**Calculated mean nearest-neighbour distance, density and minimum optical phonon frequency of crystals that contain copper**

Listed here are 16 crystals that contain copper with their mean nearest-neighbour distance, density and minimum optical phonon frequency, each obtained from an r2SCAN calculation in the unnamed code.

| crystal | structure | mean nearest-neighbour distance (Å) | density (g/cm³) | min. optical phonon at Γ (cm⁻¹) |
|---|---|---|---|---|
| CuCSN | R3m | 1.4686 | 2.98 | 119.2 |
| Cu2O | Pn-3m | 1.8385 | 6.21 | 72.0 |
| Cu2S | Pn-3m | 2.1247 | 4.47 | −26.9 |
| Cu2C | antifluorite | 2.1372 | 7.68 | 207.9 |
| Cu2O | antifluorite | 2.2048 | 7.20 | −318.9 |
| CuP2 | P2_1/c | 2.2140 | 4.35 | 88.1 |
| Cu2Se | Pn-3m | 2.2414 | 4.93 | −30.7 |
| CuSiP2 | I-42d | 2.2564 | 3.60 | 108.6 |
| Cu2ZnSnS4 | I-42m | 2.3203 | 4.60 | 75.2 |
| HfCu2P2 | P-3m1 | 2.3708 | 8.03 | 110.0 |
| InCuSe2 | I-42d | 2.4719 | 5.68 | 57.9 |
| AlCoCuRu | P4mm | 2.4871 | 8.49 | 178.8 |
| AlCuRu2 | Heusler | 2.5636 | 9.37 | 155.8 |
| AlCuPd2 | I4/mmm | 2.6192 | 9.28 | 119.4 |
| AlCuPt2 | I4/mmm | 2.6377 | 14.50 | 95.5 |
| CuAuPd4Sn2 | Pmmm | 2.7796 | 11.85 | 49.3 |

Across these crystals, density does not follow minimum optical phonon frequency in any obvious way. The minimum optical phonon frequency of CuCSN (119.2 cm⁻¹) is close to that of AlCuPd2 (119.4 cm⁻¹), but the density is not: 2.98 g/cm³ compared with 9.28 g/cm³. In the phonon table, negative frequencies stand for imaginary ones. Where they appear, the structure is not stable in this form.